### Values of band gap on the k-point mesh and net spin moment per atom in crystals that contain manganese

This table covers 11 crystals that contain manganese. Their band gap on the k-point mesh and net spin moment per atom were obtained from calculations with r2SCAN in VASP. Before these calculations, the structures had been relaxed using PBE+U. A gap below 0.1 eV counts as zero.

\begin{tabular}{lrrr}
\hline
crystal & structure & gap on the k-point mesh (eV) & net moment per atom (μB) \\
\hline
Mn2CuF6 & P4\_2/mnm & 0.00 & 1.00 \\
MnSbO2F2 & C2/c & 0.84 & 0.67 \\
CsMnSn3O8 & Pc & 0.54 & 0.31 \\
Sr4Mn3F14 & P-62m & 3.43 & 0.24 \\
Mg6MnNiO8 & P4/mmm & 0.00 & 0.19 \\
Mg3Mn9O16 & C2 & 1.06 & 0.18 \\
K2MnSe2O7 & P-42\_1m & 1.75 & 0.00 \\
CsNaMnO2 & Cccm & 1.80 & 0.00 \\
Mn2Ag4O5 & Fddd & 0.00 & 0.00 \\
Mn2Ga2Bi2O9 & Pbam & 0.92 & 0.00 \\
MnCu2O3 & Pmmn & 0.00 & 0.00 \\
\hline
\end{tabular}

The 3 crystals that contain fluorine have a mean net spin moment per atom of 0.64 μB. For the others, the mean is 0.08 μB. In these crystals, the net spin moment per atom and the band gap on the k-point mesh do not appear to be related in any clear way.